Below are maximum gap near the Fermi level and distance to the site's neighbours of 18 point defects in crystals that contain oxygen. All values come from PBEsol calculations in VASP.

| crystal | crystal structure | defect | max. gap near the Fermi level (eV) | mean distance to neighbours (Å) |
|---|---|---|---|---|
| Ba2HfTiO6 | P4mm | As-doped, cell of 30 atoms | 1.22 | 2.56 |
| In2O3 | Pbcn | 6.25% Ga | 0.92 | 2.06 |
| LiTa2AgO6 | R3 | Cu-doped, cell of 40 atoms | 1.15 | 2.05 |
| Ba2ZrTiO6 | P4mm | Sn-doped, cell of 40 atoms | 2.58 | 2.06 |
| Ta2O5 | Cmmm | 20% Cl | 2.24 | 2.35 |
| BaSrZr2O6 | Imm2 | 16.7% F | 3.64 | 2.25 |
| YVO4 | I4_1/amd | Ru-doped, cell of 36 atoms | 1.68 | 1.81 |
| Bi2S2O | – | Sn-doped, sheet, cell of 20 atoms | 0.27 | 2.24 |
| ZrO2 | P4_2/nmc | Pb-doped, cell of 24 atoms | 2.65 | 2.11 |
| AlGaO3 | – | Hg-doped, sheet, cell of 35 atoms | 1.71 | 2.18 |
| GaNO4 | I-4 | Cd-doped, cell of 24 atoms | 3.70 | 2.16 |
| FePO4 | P2_1/c | Sn-doped, cell of 24 atoms | 0.94 | 2.01 |
| SiO2 | P4_12_12 | 12.5% B | 5.40 | 1.45 |
| BaSnO3 | cubic perovskite | Pb-doped, cell of 35 atoms | 0.80 | 2.94 |
| Ba2SrTi3O9 | P4mm | 5.56% Cl | 1.81 | 2.36 |
| Zr2SiGeO8 | P-4m2 | Sb-doped, cell of 24 atoms | 2.90 | 1.96 |
| Sc2AlInO6 | R3 | Hf-doped, cell of 40 atoms | 3.12 | 2.08 |
| PtGeO3 | Cc | 16.7% Ga | 0.43 | 2.01 |

The largest distance to the site's neighbours is found for Pb-doped BaSnO3 and the smallest distance to the site's neighbours for SiO2 with 12.5% B, at 2.94 Å and 1.45 Å. There is no evident relation between the maximum gap near the Fermi level and the distance to the site's neighbours among the crystals listed. Averaged over the 5 crystals that contain barium, the distance to the site's neighbours is 2.43 Å. For the rest it is 2.04 Å.